For 11 crystals of space group P4/mmm, we calculated the elastic constant C12, elastic constant C33 and Poisson's ratio with PET-OMat-S, using UPET. The results are given below. The mean atomic mass is not a calculated result but follows directly from the chemical formula.

\begin{tabular}{lrrrr}
\hline
crystal & mean atomic mass (u) & C12 (GPa) & C33 (GPa) & Poisson's ratio \\
\hline
NaAuCl2 & 73 & 27 & 56.0 & 0.44 \\
TiTaW2 & 149 & 179 & 259.7 & 0.41 \\
InNiAu2 & 142 & 107 & 153.5 & 0.40 \\
Al2SbAs & 63 & 71 & 134.2 & 0.36 \\
Sc2V2CuPt & 75 & 80 & 112.8 & 0.35 \\
TiNi2W & 87 & 133 & 280.6 & 0.34 \\
Zn4Ni5Si & 58 & 103 & 170.0 & 0.33 \\
AlNi6Pt & 72 & 160 & 259.1 & 0.31 \\
Lu2Ga8Cu & 88 & 36 & 121.7 & 0.30 \\
HfZn2Ge & 95 & 81 & 121.6 & 0.30 \\
Rh2WMo & 121 & 95 & 444.6 & 0.28 \\
\hline
\end{tabular}

Values of the elastic constant C12 lie between 27 GPa, for NaAuCl2, and 179 GPa, for TiTaW2. The elastic constant C33 mostly increases together with the elastic constant C12. The trend does not hold for AlNi6Pt and Rh2WMo. Although the elastic constant C12 of AlNi6Pt is higher (160 GPa compared with 95 GPa), its elastic constant C33 is lower, at 259.1 GPa against 444.6 GPa.